# Computed density and elastic constant C12 of crystals that contain indium

In the chgnet package, we ran CHGNet 0.3.0 calculations on 12 crystals that contain indium. The table holds the resulting density and elastic constant C12. You do not need a calculation for the mean atomic mass: it is determined by the formula alone.

| crystal | density (g/cm³) | C12 (GPa) | mean atomic mass (u) |
|---|---|---|---|
| LuIn3 (Cu3Au type) | 8.81 | 55 | 129.9 |
| InSb (zinc blende) | 5.36 | 39 | 118.3 |
| InCuTe2 (I-42d) | 5.77 | 42 | 108.4 |
| InAs (zinc blende) | 5.32 | 31 | 94.9 |
| InP (wurtzite) | 4.58 | 36 | 72.9 |
| InP (zinc blende) | 4.58 | 35 | 72.9 |
| TaInAg2O5 (P4mm) | 7.24 | 243 | 65.7 |
| LiIn (CsCl type) | 5.15 | 31 | 60.9 |
| Mn2InBiO6 (R3) | 6.98 | 106 | 53.0 |
| AlInP2 (P3m1) | 3.66 | 64 | 50.9 |
| MnIn2FeO6 (P-6m2) | 5.90 | 123 | 43.6 |
| K2NaInF6 (Fm-3m) | 3.30 | 20 | 33.0 |

Of all crystals in the table, TaInAg2O5 has the highest elastic constant C12 (243 GPa), and K2NaInF6 has the lowest elastic constant C12 (20 GPa). On the whole, the elastic constant C12 rises with the density: where the density is higher, the elastic constant C12 is mostly higher too. One exception is InAs, whose density of 5.32 g/cm³ is higher than the 3.66 g/cm³ of AlInP2, whilst its elastic constant C12, 31 GPa, is lower than 64 GPa. The tendency is broken once more by LuIn3 and MnIn2FeO6. Although the density of LuIn3 is higher (8.81 g/cm³ against 5.90 g/cm³), the elastic constant C12 of LuIn3 is lower, with 55 GPa against 123 GPa. Averaged over the 3 crystals that contain oxygen, the elastic constant C12 comes to 157 GPa. The other crystals average 39 GPa.